Crystals of space group I-42m compared by transverse speed of sound and bulk modulus

For 12 crystals of space group I-42m, the transverse speed of sound and bulk modulus were computed at the MACE-MPA-0 level with MACE 0.3.16. The table gives the results. The mean atomic mass column is computed from the chemical formula alone.

\begin{tabular}{lrrr}
\hline
crystal & transverse speed of sound (km/s) & mean atomic mass (u) & bulk modulus (GPa) \\
\hline
Be3CdO4 & 4.073 & 25.43 & 163.92 \\
In2CdGeP4 & 2.387 & 67.32 & 66.59 \\
GaTlCu2S4 & 2.120 & 66.18 & 61.52 \\
In2CdGeAs4 & 1.954 & 89.30 & 52.21 \\
Ba6AlGaO10 & 1.855 & 60.04 & 64.82 \\
Li2HgSiSe4 & 1.785 & 69.80 & 31.15 \\
ZnBePb2As4 & 1.745 & 98.56 & 59.00 \\
In2CdGeSb4 & 1.720 & 112.72 & 42.36 \\
Mg2ZnHgTe4 & 1.695 & 103.12 & 36.91 \\
HfZnCu2Se4 & 1.565 & 85.86 & 59.14 \\
GaAgHg2Te4 & 1.417 & 136.15 & 34.85 \\
In2CdGeBi4 & 1.069 & 156.32 & 31.52 \\
\hline
\end{tabular}

No crystal in the table exceeds the bulk modulus of Be3CdO4, and none falls below that of Li2HgSiSe4. In most pairs of crystals, the one with the higher mean atomic mass has the lower bulk modulus.

In2CdGeSb4 and Li2HgSiSe4 go against this tendency. In2CdGeSb4 has the higher mean atomic mass (112.72 u against 69.80 u), yet its bulk modulus, 42.36 GPa, is higher than that of Li2HgSiSe4, 31.15 GPa. The series In2CdGeP4 66.59 GPa, In2CdGeAs4 52.21 GPa, In2CdGeSb4 42.36 GPa, In2CdGeBi4 31.52 GPa replaces one element by the next heavier one in its group. The bulk modulus drops each time. Crystals that contain mercury (3 in the table) reach a mean bulk modulus of 34.30 GPa, compared with 66.79 GPa for the rest.